### Table of density of states near the Fermi level, maximum atomic spin moment and work function for films with (110) faces that contain platinum

Here is what I got for 15 films with (110) faces that contain platinum. The table lists their density of states near the Fermi level, maximum atomic spin moment and work function, all calculated with PBE in Quantum ESPRESSO.

| crystal | crystal structure | film | DOS within 0.2 eV of the Fermi level (states/eV per atom) | max. spin moment of an atom (μB) | work function (eV) |
|---|---|---|---|---|---|
| Ni3Pt2Si(110) | – | 12 Å, Si at the surface | 1.14 | 0.606 | 4.536 |
| Ni2CuPt(110) | – | 8 Å, Cu at the surface | 1.51 | 0.716 | 4.653 |
| Ni2AuPt(110) | – | 8 Å, Au at the surface | 1.43 | 0.741 | 5.126 |
| Ni3CuPt2(110) | – | 12 Å, Cu at the surface | 1.47 | 0.784 | 4.692 |
| Ni5Pt2(110) | – | 9 Å, Pt at the surface | 1.72 | 0.788 | 5.279 |
| NiPt(110) | – | 8 Å, Pt at the surface | 1.64 | 0.863 | 5.250 |
| NiPdPt2(110) | Pmmm | 4.5 Å | 1.81 | 0.964 | 5.350 |
| Al3Co5Pt2(110) | – | 10 Å, Pt at the surface | 1.02 | 1.568 | 5.267 |
| VPtSi(110) | half-Heusler | 8.2 Å | 0.74 | 1.680 | 4.550 |
| Fe2Co2NiPt(110) | P4/mmm | 4.1 Å | 0.75 | 2.972 | 4.826 |
| Fe3Co2Pt(110) | P4/mmm | 3.9 Å | 0.88 | 3.005 | 4.806 |
| Fe2NiPt(110) | Pmmm | 4.3 Å | 1.11 | 3.044 | 4.814 |
| FeNi3Pt2(110) | – | 12 Å, Fe at the surface | 1.27 | 3.146 | 4.536 |
| MnFeCoPt(110) | P4mm | 4.1 Å | 0.60 | 3.756 | 4.712 |
| MnPtSb(110) | half-Heusler | 4.4 Å | 0.74 | 3.905 | 4.410 |

In general, the maximum atomic spin moment goes down as the density of states near the Fermi level goes up. Where the density of states near the Fermi level is higher, the maximum atomic spin moment tends to be smaller. I'd point to NiPdPt2(110) and Ni3Pt2Si(110) as one exception. The density of states near the Fermi level is 1.81 states/eV per atom for NiPdPt2(110) and 1.14 states/eV per atom for Ni3Pt2Si(110), while the maximum atomic spin moment is 0.964 μB for NiPdPt2(110) and 0.606 μB for Ni3Pt2Si(110), so the maximum atomic spin moment of NiPdPt2(110) is larger despite its higher density of states near the Fermi level.

Another exception is FeNi3Pt2(110): its density of states near the Fermi level is higher than that of VPtSi(110) (1.27 states/eV per atom against 0.74 states/eV per atom), yet its maximum atomic spin moment is larger (3.146 μB against 1.680 μB). Of all the entries, MnPtSb(110) comes out with the largest maximum atomic spin moment (3.905 μB), while the smallest maximum atomic spin moment belongs to Ni3Pt2Si(110) (0.606 μB).